### Computed isotopically pure lattice thermal conductivity at 300 K, elastic constant C33, shear modulus and Debye temperature for crystals that contain scandium

The table lists 14 crystals that contain scandium with their isotopically pure lattice thermal conductivity at 300 K, elastic constant C33, shear modulus and Debye temperature. All values come from PET-OMat-S calculations run in UPET.

```
crystal    structure  lattice thermal conductivity at 300 K, single isotopes (W/(m K))  C33 (GPa)  shear modulus (GPa)  elastic Debye temperature (K)
ScInN2         I-42d                                                             33.46        165                   45                         402.18
CuScO2          R-3m                                                             23.53        370                   46                         456.45
Sc2AlGaN4        I-4                                                             37.77        193                   62                         566.31
ScAlN2          P3m1                                                             50.67        205                   62                         620.19
Y2ScAlN4        R-3m                                                              4.65        366                   98                         623.94
ScAl2GaN4        I-4                                                             41.68        224                   79                         654.35
Sc2InN3       I4/mmm                                                             13.12        284                  117                         654.65
YScAlN3         P3m1                                                              6.49        400                  106                         682.55
ScAl2InN4        R3m                                                              7.15        474                  126                         732.69
YScAl2N4         R3m                                                              5.38        457                  125                         769.92
ScAl5N6        P-4m2                                                            102.94        271                   95                         802.13
ScAl2GaN4        R3m                                                              8.60        506                  138                         827.41
Sc2AlN3        P-3m1                                                             17.25        449                  136                         858.76
ScAlN2          R-3m                                                             16.42        468                  141                         891.44
```

Now compare the isotopically pure lattice thermal conductivity at 300 K with the elastic constant C33. Crystals whose isotopically pure lattice thermal conductivity at 300 K is higher mostly have a lower elastic constant C33. This is a tendency, not a strict rule. Compare ScAlN2 (R-3m) with Y2ScAlN4. The isotopically pure lattice thermal conductivity at 300 K is 16.42 W/(m K) for ScAlN2 (R-3m) and 4.65 W/(m K) for Y2ScAlN4. The elastic constant C33 is 468 GPa for ScAlN2 (R-3m) and 366 GPa for Y2ScAlN4. So here the trend breaks, since the elastic constant C33 of ScAlN2 (R-3m) is higher. ScAl5N6 has the highest isotopically pure lattice thermal conductivity at 300 K here, 102.94 W/(m K). Y2ScAlN4 has the lowest, 4.65 W/(m K).